Calculated minimum direct gaps for crystals that contain phosphorus

For 14 crystals that contain phosphorus, the table reports the minimum direct gaps. These are calculated values: VASP 6.6.1 was used with B3LYP throughout. The crystal structures had been relaxed with PBE before these calculations were made. Unlike the other columns, the mean atomic mass was not calculated but taken from the formula of each crystal.

\begin{tabular}{lrrr}
\hline
crystal & structure & minimum direct gap (eV) & mean atomic mass (u) \\
\hline
BPO4 & P3\_121 & 9.46 & 18 \\
Ga3InAs3P & Pmm2 & 1.24 & 72 \\
Ga3SbAsP & Imm2 & 1.11 & 73 \\
K3PBr6 & Fm-3m & 3.75 & 63 \\
GaIn5P6 & P3m1 & 1.43 & 69 \\
AlGaIn2P4 & P-42m & 2.38 & 56 \\
AlIn5P6 & P3m1 & 1.85 & 66 \\
AlP & zinc blende & 4.48 & 29 \\
AlGaSbP & R3m & 1.38 & 62 \\
Al3As2P & P3m1 & 3.30 & 44 \\
In8Sb3As3P2 & P3m1 & 0.35 & 98 \\
Al5As2P3 & I-4m2 & 2.96 & 38 \\
GaIn3P4 & P-43m & 1.77 & 67 \\
In3As2P & P3m1 & 0.67 & 88 \\
\hline
\end{tabular}

The minimum direct gap ranges from 0.35 eV for In8Sb3As3P2 to 9.46 eV for BPO4. In most cases, a crystal whose minimum direct gap is larger has a mean atomic mass that is lower, although there are exceptions. Not every pair follows the trend. K3PBr6, whose minimum direct gap is larger than that of AlGaIn2P4 (3.75 eV versus 2.38 eV), has a mean atomic mass of 63 u, which is higher than the 56 u found for AlGaIn2P4. The 7 crystals that contain indium have a mean minimum direct gap of 1.38 eV, and the others one of 3.78 eV.